The Fermi velocity and elastic constant C11 of 11 crystals of three elements were computed with PBE in GPAW 26.7.0. The table collects the results.

| crystal | structure | mean Fermi velocity (×10⁵ m/s) | C11 (GPa) |
|---|---|---|---|
| LiMgHg | half-Heusler | 8.980 | 27.9 |
| LiMgSn | half-Heusler | 8.247 | 48.5 |
| CdAg2Ge | Heusler | 9.491 | 66.3 |
| CuAg2Sn | Heusler | 11.624 | 75.8 |
| AlGaAu | half-Heusler | 11.151 | 109.8 |
| Ni2SbAs | P-6m2 | 5.610 | 174.7 |
| NbAlW2 | Heusler | 4.370 | 222.5 |
| TaNbSi2 | P4/mmm | 5.581 | 241.9 |
| AlFe2W | Heusler | 1.837 | 262.9 |
| TaCo2Rh | P4/mmm | 2.930 | 387.9 |
| TaNbN2 | P-6m2 | 4.283 | 620.1 |

At 620.1 GPa, the elastic constant C11 of TaNbN2 is the highest in the set. The elastic constant C11 of LiMgHg is the lowest, at 27.9 GPa. In general, a higher Fermi velocity goes with a lower elastic constant C11, with some exceptions. Compare CuAg2Sn and LiMgHg. The Fermi velocity is 11.624 ×10⁵ m/s for CuAg2Sn and 8.980 ×10⁵ m/s for LiMgHg. The elastic constant C11 of CuAg2Sn, 75.8 GPa, is nevertheless higher than that of LiMgHg, 27.9 GPa. The mean elastic constant C11 is 416.6 GPa over the 3 crystals that contain tantalum and 123.5 GPa over the remaining ones.